For 11 crystals of three elements, minimum direct gap, elastic constant C12 and shear modulus were computed. The method was PBE, and the program was GPAW 26.7.0. The table shows the results.

| crystal | minimum direct gap (eV) | C12 (GPa) | shear modulus (GPa) |
|---|---|---|---|
| CsPbI3 (cubic perovskite) | 1.44 | 4.72 | 6.62 |
| RbGeBr3 (cubic perovskite) | 0.65 | 9.87 | 11.94 |
| Na3AsSe4 (P-42_1c) | 0.53 | 12.39 | 7.27 |
| KCdCl3 (cubic perovskite) | 2.46 | 18.78 | 12.64 |
| LiYS2 (R-3m) | 2.97 | 32.05 | 28.40 |
| LiCuCl2 (P3m1) | 1.43 | 32.87 | 9.27 |
| NaNbSe2 (P6_3/mmc) | 1.19 | 37.99 | 39.45 |
| BaSrF4 (R-3m) | 6.59 | 42.20 | 26.01 |
| ZnCdSe2 (I-42d) | 0.76 | 43.09 | 20.51 |
| NaTaO3 (P4/mbm) | 2.61 | 70.17 | 110.79 |
| AlCuO2 (R-3m) | 2.63 | 73.59 | 78.01 |

NaTaO3 has the highest shear modulus in the table, 110.79 GPa. The lowest shear modulus belongs to CsPbI3, with 6.62 GPa. Sorted by elastic constant C12, the crystals show a mostly rising shear modulus. A crystal with a higher elastic constant C12 usually has a higher shear modulus. Compare LiCuCl2 and KCdCl3. For LiCuCl2, the elastic constant C12 is 32.87 GPa, for KCdCl3 it is 18.78 GPa. So the elastic constant C12 of LiCuCl2 is higher. But the shear modulus of LiCuCl2, 9.27 GPa, is lower than that of KCdCl3, 12.64 GPa.